The values in the table were obtained from PBE calculations in FLEUR MaX-R8.1 and cover the densities of states near the Fermi level of 10 crystals that contain strontium. Structural relaxation had been carried out earlier with PBEsol, and the relaxed structures were used as given. The mean atomic mass was derived from the formula of each crystal rather than calculated.

\begin{tabular}{lrrr}
\hline
crystal & structure & mean atomic mass (u) & DOS within 0.2 eV of the Fermi level (states/eV per atom) \\
\hline
SrCoO3 & cubic perovskite & 38.9 & 0.67 \\
SrTi2PbS6 & P4/mmm & 58.3 & 0.28 \\
SrFe2As2 & I4/mmm & 69.8 & 0.57 \\
SrCaPI & P4/mmm & 71.4 & 0.13 \\
SrZn2As2 & P4/nmm & 73.6 & 0.26 \\
Sr5AlAg4 & P4/mmm & 89.7 & 0.82 \\
Sr5AlCd4 & P4/mmm & 91.5 & 0.67 \\
BaSr3 & Fm-3m & 100.0 & 1.38 \\
SrIn2Ag & P4/mmm & 106.3 & 0.36 \\
SrAu2As2 & P4/nmm & 126.3 & 0.37 \\
\hline
\end{tabular}

BaSr3 gave the highest density of states near the Fermi level of all the crystals listed (1.38 states/eV per atom), and SrCaPI gave the lowest density of states near the Fermi level (0.13 states/eV per atom). Within this set, knowing the mean atomic mass of a crystal said little about its density of states near the Fermi level.